Listed below are the minimum direct gaps of 7 crystals of space group I4/mcm. The numbers come from calculations with LDA as the method and FLEUR MaX-R8.1 as the code. The structures used here had been relaxed beforehand with a different method, PBEsol. The column of mean atomic mass comes from the formula, not from the calculations.

\begin{tabular}{lrr}
\hline
crystal & minimum direct gap (eV) & mean atomic mass (u) \\
\hline
InTlSe2 & 0.36 & 119.3 \\
NaScTe2 & 0.74 & 80.8 \\
NaAlTe2 & 1.17 & 76.3 \\
SrHfO3 & 4.02 & 62.8 \\
LaGaO3 & 3.61 & 51.3 \\
SrZrO3 & 3.71 & 45.4 \\
SrTiO3 & 1.90 & 36.7 \\
\hline
\end{tabular}

The minimum direct gap spans from 0.36 eV for InTlSe2 to 4.02 eV for SrHfO3. As a rule, where the minimum direct gap is larger, the mean atomic mass is lower. The tendency does not hold for SrHfO3 compared with SrTiO3. With 4.02 eV its minimum direct gap is larger than the 1.90 eV of SrTiO3, while its mean atomic mass of 62.8 u is higher than 36.7 u. Moving one element down its group gives the series SrTiO3 1.90 eV, SrZrO3 3.71 eV, SrHfO3 4.02 eV, and the minimum direct gap rises throughout. If only the 4 crystals that contain oxygen are taken, the mean minimum direct gap is 3.31 eV. For the crystals that remain it is 0.76 eV.